**Phosphorus-doped crystals that contain antimony: change in volume per atom, gap between filled and empty levels and distance to the site's neighbours**

Listed below are 15 phosphorus-doped crystals that contain antimony with their change in volume per atom, gap between filled and empty levels and distance to the site's neighbours. These are calculated values, obtained with PBEsol in VASP 6.6.1.

| crystal | crystal structure | defect | change in volume (%) | gap between filled and empty levels (eV) | mean distance to neighbours (Å) |
|---|---|---|---|---|---|
| Na2Mn2SbAs | P4mm | P-doped, cell of 24 atoms | -1.1 | 0.153 | 2.39 |
| Sb4Te3Se3 | P-1 | P-doped, cell of 30 atoms | -2.3 | 0.000 | 2.65 |
| Al2GaSb3 | P3m1 | P-doped, cell of 24 atoms | -2.7 | 0.173 | 2.45 |
| SbAsTe2S | R3m | P-doped, cell of 35 atoms | -0.3 | 0.000 | 2.80 |
| GaIn2Sb2As | Pmn2_1 | P-doped, cell of 24 atoms | -0.9 | 0.000 | 2.54 |
| Ca4In4SbAs3 | R3m | P-doped, cell of 48 atoms | -1.2 | 0.000 | 2.93 |
| InSb | zinc blende | P-doped, cell of 32 atoms | -1.9 | 0.000 | 2.60 |
| AlSb | zinc blende | P-doped, cell of 32 atoms | -2.2 | 1.051 | 2.43 |
| KBi2SbO6 | R3 | P-doped, cell of 40 atoms | -3.1 | 2.541 | 1.76 |
| Na3SbO4 | P-43n | P-doped, cell of 32 atoms | -3.2 | 2.172 | 1.57 |
| AlGa2SbAs2 | Pmn2_1 | P-doped, cell of 24 atoms | -2.9 | 0.420 | 2.41 |
| SrHfSb2Te2 | Pmm2 | P-doped, −0.75% biaxial strain in the (100) plane, cell of 24 atoms | 0.8 | 0.000 | 3.36 |
| CoSbS | P2_13 | P-doped, cell of 24 atoms | 0.0 | 0.000 | 2.34 |
| Al2SbAs | R3m | P-doped, cell of 28 atoms | -2.7 | 0.723 | 2.39 |
| B2SbAs | R3m | P-doped, cell of 64 atoms | -0.5 | 0.567 | 2.03 |

Crystals with a larger gap between filled and empty levels tend, on the whole, to have a smaller change in volume per atom. This does not hold for P-doped B2SbAs and P-doped Sb4Te3Se3. The gap between filled and empty levels of P-doped B2SbAs is larger, at 0.567 eV against 0.000 eV, but its change in volume per atom is larger, at -0.5 % against -2.3 %. Taking separately the 4 crystals that contain aluminium, I find a mean change in volume per atom of -2.6 %, compared with -1.2 % for the other crystals. The change in volume per atom is largest for P-doped SrHfSb2Te2 and smallest for P-doped Na3SbO4, at 0.8 % and -3.2 %.